8 crystals that contain hafnium, effective electron mass, density and volume per atom. All values calculated with r2SCAN in GPAW 26.7.0.

```
crystal,electron mass (mₑ),density (g/cm³),volume per atom (Å³)
HfGeO4 (P312),0.695,3.4,25.4
ZrHfPb2O6 (R3m),0.368,8.9,14.5
HfSnO3 (cubic perovskite),0.265,8.2,14.0
SrHfO3 (cubic perovskite),0.490,7.4,14.0
Zr3HfO8 (P-4m2),0.887,7.2,11.2
Zr3HfO8 (P-42m),0.853,7.2,11.2
HfAl2PbO6 (P4/mmm),0.562,8.7,10.2
CaHfAl2O6 (P4/mmm),0.604,6.3,9.7
```

In most cases, the higher the density, the smaller the effective electron mass. The tendency does not hold for Zr3HfO8 (P-4m2) and HfGeO4. Although the density of Zr3HfO8 (P-4m2) (7.2 g/cm³) is higher than that of HfGeO4 (3.4 g/cm³), its effective electron mass (0.887 mₑ) is larger than that of HfGeO4 (0.695 mₑ). ZrHfPb2O6 has the highest density in the table (8.9 g/cm³), HfGeO4 the lowest (3.4 g/cm³).